Films that contain hafnium: electron affinity, ionisation energy, band gap and surface energy

The following 7 films that contain hafnium were calculated with PBE, using GPAW 26.7.0. For each crystal the table shows the electron affinity, ionisation energy, band gap and surface energy.

```
crystal         crystal structure    film  electron affinity (eV)  ionisation energy (eV)  band gap (eV)  surface energy (J/m²)
HfO2(010)                  P2_1/c   7.8 Å                     1.9                    3.76            1.9                   2.48
MgHfN2(110)                 I-42d   3.4 Å                     2.7                    3.93            1.2                   1.63
HfSiO4(10-10)              P6_3mc   5.1 Å                     3.1                    7.59            4.5                   0.41
ZrHf3O8(010)                 Immm   6.9 Å                     3.6                    7.46            3.9                   0.86
ZrHfO4(010)                    Pc   5.1 Å                     3.8                    7.18            3.4                   1.49
HfTiO4(010)                    Pc  10.0 Å                     4.2                    7.23            3.0                   1.32
ZrHf2TiO8(010)               Cmm2  10.2 Å                     5.3                    6.83            1.5                   0.93
```

The band gap and the ionisation energy tend to go together in this table: a larger band gap usually comes with a higher ionisation energy. The trend does not hold for HfO2(010) and MgHfN2(110). The band gap is 1.9 eV for HfO2(010) and 1.2 eV for MgHfN2(110), while the ionisation energy is 3.76 eV and 3.93 eV respectively, so the ionisation energy of HfO2(010) is lower. Of all the crystals listed, HfSiO4(10-10) has the largest band gap, at 4.5 eV. The smallest value belongs to MgHfN2(110), at 1.2 eV.